### Calculated effective electron mass, volume per atom, formation energy and minimum direct gap of crystals that contain antimony

The table below lists the effective electron mass, volume per atom, formation energy and minimum direct gap of 6 crystals that contain antimony. All values were calculated with PBE in CP2K.

| crystal | structure | electron mass (mₑ) | volume per atom (Å³) | formation energy (eV/atom) | minimum direct gap (eV) |
|---|---|---|---|---|---|
| Cd3WPb3Sb2O14 | P321 | 1.36 | 18.407 | -1.200 | 2.48 |
| LiZr2SbO6 | P4/mmm | 0.45 | 14.104 | -2.319 | 2.00 |
| Hg3WPb3Sb2O14 | P321 | 0.83 | 18.904 | -0.962 | 1.73 |
| TaV2SbO10 | P4 | 1.32 | 13.254 | -2.082 | 1.68 |
| SbPO5 | Cc | 0.70 | 17.013 | -1.201 | 1.41 |
| Al2GaSb2As | I-4m2 | 0.04 | 27.949 | -0.243 | 0.32 |

The highest formation energy belongs to Al2GaSb2As (-0.243 eV/atom), and the lowest to LiZr2SbO6 (-2.319 eV/atom). As a general tendency, the formation energy is higher where the volume per atom is larger. Here is one case that does not fit: the volume per atom is 14.104 Å³ for LiZr2SbO6 and 13.254 Å³ for TaV2SbO10, while the formation energy is -2.319 eV/atom for LiZr2SbO6 and -2.082 eV/atom for TaV2SbO10, so LiZr2SbO6 has the lower formation energy of the two.